### Computed maximum shift of a host atom and maximum gap near the Fermi level of oxygen vacancies

For 10 oxygen vacancies, I calculated the maximum shift of a host atom and maximum gap near the Fermi level with LDA in VASP 6.6.1, and the results are in the table below.

| crystal | crystal structure | defect | max. shift of a host atom (Å) | max. gap near the Fermi level (eV) |
|---|---|---|---|---|
| SiGeO4 | Pc | O vacancy (site 1 of 4), cell of 23 atoms | 0.71 | 4.43 |
| YClO | P4/nmm | O vacancy, cell of 23 atoms | 0.04 | 3.18 |
| MgSiO3 | Pnma | O vacancy (next to 2 Si), cell of 39 atoms | 0.11 | 2.97 |
| Ba2CaWO6 | I4/m | O vacancy (4-fold site), cell of 29 atoms | 0.27 | 2.68 |
| Ta2O5 | Pbam | O vacancy (site 1 of 3), cell of 27 atoms | 0.27 | 2.63 |
| KLaTi2O6 | P4/mmm | O vacancy (site 2 of 3), cell of 39 atoms | 0.23 | 2.25 |
| ZnO | P4_2/mnm | O vacancy, cell of 31 atoms | 0.24 | 1.89 |
| NaIO4 | I4_1/a | O vacancy, cell of 23 atoms | 0.34 | 1.74 |
| PbTiO3 | P4mm | O vacancy (next to 2 Ti), cell of 29 atoms | 0.13 | 0.97 |
| WO3 | ReO3 type | O vacancy, cell of 31 atoms | 0.10 | 0.54 |

I can't see any clear relation between the maximum shift of a host atom and the maximum gap near the Fermi level in this table. The largest maximum gap near the Fermi level belongs to the O vacancy in SiGeO4 (4.43 eV), while the O vacancy in WO3 has the smallest (0.54 eV).